We calculate the electron affinity, band gap and ionisation energy of 9 films with (100) faces with optB88-vdW in SIESTA 5.4.2, and the table below gives the results. All structures have already been relaxed with r2SCAN, and we use them as they are.

| crystal | crystal structure | film | electron affinity (eV) | band gap (eV) | ionisation energy (eV) |
|---|---|---|---|---|---|
| AlGa4As5(100) | Imm2 | 6.0 Å | 4.77 | 0.4 | 5.177 |
| AlIn2As3(100) | I-4m2 | 6.3 Å | 4.60 | 0.5 | 5.071 |
| LaZnSbO(100) | P4/nmm | 4.2 Å | 2.89 | 0.7 | 3.564 |
| AlGa2Sb3(100) | Imm2 | 8.7 Å | 3.88 | 0.8 | 4.673 |
| Ge(100) | P4_32_12 | 11.9 Å, H-capped | 4.00 | 1.1 | 5.058 |
| Mg2Cd2HgTeSe4(100) | C2 | 4.8 Å | 4.44 | 1.4 | 5.838 |
| Sr2TiSnO6(100) | P4/mbm | 5.7 Å | 2.72 | 2.7 | 5.422 |
| LiC(100) | Immm | 9.1 Å | 2.72 | 3.4 | 6.080 |
| YClO(100) | P4/nmm | 7.7 Å | 2.29 | 4.5 | 6.794 |

Crystals with a larger electron affinity mostly have a smaller band gap. Mg2Cd2HgTeSe4(100) and LaZnSbO(100) go against this tendency: Mg2Cd2HgTeSe4(100) has the larger electron affinity (4.44 eV against 2.89 eV), yet its band gap is larger, 1.4 eV against 0.7 eV. AlGa4As5(100) has the largest electron affinity in the table, 4.77 eV, and YClO(100) has the smallest electron affinity, 2.29 eV. We split the table into the 3 crystals that contain oxygen and the others. The mean electron affinity is 2.63 eV for the first group and 4.07 eV for the second.